Mean nearest-neighbour distance, formation energy and density, calculated with rev-vdW-DF2 in VASP, for 10 crystals that contain tin. Values are below. Mean atomic mass is not a calculated result. It follows from the formula.

```
crystal	structure	mean nearest-neighbour distance (Å)	formation energy (eV/atom)	density (g/cm³)	mean atomic mass (u)
SnCl3	P-31m	2.653	-0.98	3.43	56.3
CdSnS2	P-6m2	2.559	-0.36	4.02	73.8
MoSnCl4	P2/m	2.515	-0.80	4.18	59.4
SiGeSn2	Pm	2.546	0.10	4.90	84.5
GeSn3AsS2Cl	Pm	2.591	-0.46	5.01	75.4
CrMoSnSe6	P3m1	2.591	-0.33	6.22	82.3
NbSnTe4	C2/m	2.839	-0.25	6.71	120.3
SnBi2Sb2Te7	P3m1	3.098	-0.20	6.93	139.4
Mo3SnTe5Se3	P3m1	2.777	-0.30	7.20	106.8
SnO2	fluorite	2.212	-1.67	7.51	50.2
```

SiGeSn2 has the highest formation energy in the table, 0.10 eV/atom. SnO2 has the lowest, -1.67 eV/atom. Trend: higher formation energy, higher mean atomic mass. It holds for most rows, not all. Not all pairs follow. For SiGeSn2, formation energy is 0.10 eV/atom and mean atomic mass is 84.5 u. For NbSnTe4, formation energy is -0.25 eV/atom and mean atomic mass is 120.3 u. So the higher formation energy comes with the lower mean atomic mass here.